Values of Fermi velocity and density of states near the Fermi level for a set of crystals that contain nitrogen

For 7 crystals that contain nitrogen, I calculated the Fermi velocity and density of states near the Fermi level with r2SCAN+D3(BJ) in VASP, and the results are in the table below. Before these calculations, I relaxed the structures with PBE+D3(BJ). Unlike the other columns, the mean atomic mass is simply worked out from the formula.

```
crystal	structure	mean atomic mass (u)	mean Fermi velocity (×10⁵ m/s)	DOS within 0.2 eV of the Fermi level (states/eV per atom)
HgSiN2	P-6m2	64	4.32	0.44
Sr2N	R-3m	63	4.87	0.31
Zn2N	R-3m	48	7.31	0.26
Ca2N	R-3m	31	4.88	0.28
ZnSiN2	P-6m2	30	5.18	0.26
CuSiN2	P-6m2	30	6.06	0.24
MgSiN2	P-6m2	20	2.04	0.51
```

In terms of density of states near the Fermi level, the range runs from 0.24 states/eV per atom for CuSiN2 up to 0.51 states/eV per atom for MgSiN2. There is a tendency for a higher density of states near the Fermi level to come with a lower Fermi velocity. Zn2N and CuSiN2 go the other way. The density of states near the Fermi level is 0.26 states/eV per atom for Zn2N and 0.24 states/eV per atom for CuSiN2, so higher for Zn2N, but the Fermi velocity of Zn2N is higher, 7.31 ×10⁵ m/s against 6.06 ×10⁵ m/s.